**Crystals of space group P-4m2 that contain selenium: formation energy, mean nearest-neighbour distance and Poisson's ratio**

We calculated the formation energy, mean nearest-neighbour distance and Poisson's ratio of 14 crystals of space group P-4m2 that contain selenium with PBEsol, using VASP, and collected the results in the table.

| crystal | formation energy (eV/atom) | mean nearest-neighbour distance (Å) | Poisson's ratio |
|---|---|---|---|
| Al3CuAs2Se2 | -0.509 | 2.42 | 0.3014 |
| LiIn3As2Se2 | -0.509 | 2.59 | 0.3018 |
| Zn3HgSe4 | -0.536 | 2.47 | 0.3273 |
| MgZnSe2 | -0.929 | 2.48 | 0.3416 |
| ZnHgSe2 | -0.414 | 2.51 | 0.3467 |
| CsKCdSe2 | -0.627 | 3.00 | 0.3487 |
| TlCuSe2 | -0.203 | 2.47 | 0.3509 |
| ZnCd2HgSe4 | -0.481 | 2.57 | 0.3575 |
| Mg4Te3Se | -0.908 | 2.71 | 0.3575 |
| Hg4Te3Se | -0.148 | 2.77 | 0.3596 |
| MgHgSe2 | -0.697 | 2.59 | 0.3659 |
| Hg2TeSe | -0.162 | 2.72 | 0.3686 |
| HgCdSe2 | -0.376 | 2.64 | 0.3716 |
| CsKZnSe2 | -0.546 | 2.91 | 0.3911 |

Among these crystals, Al3CuAs2Se2 has the lowest Poisson's ratio (0.3014) and CsKZnSe2 the highest (0.3911). In most cases a crystal with a higher Poisson's ratio than another also has a larger mean nearest-neighbour distance. Not every pair follows this. For TlCuSe2 and LiIn3As2Se2 the Poisson's ratio is 0.3509 and 0.3018, and the mean nearest-neighbour distance is 2.47 Å and 2.59 Å, so TlCuSe2 has the higher Poisson's ratio but the smaller mean nearest-neighbour distance.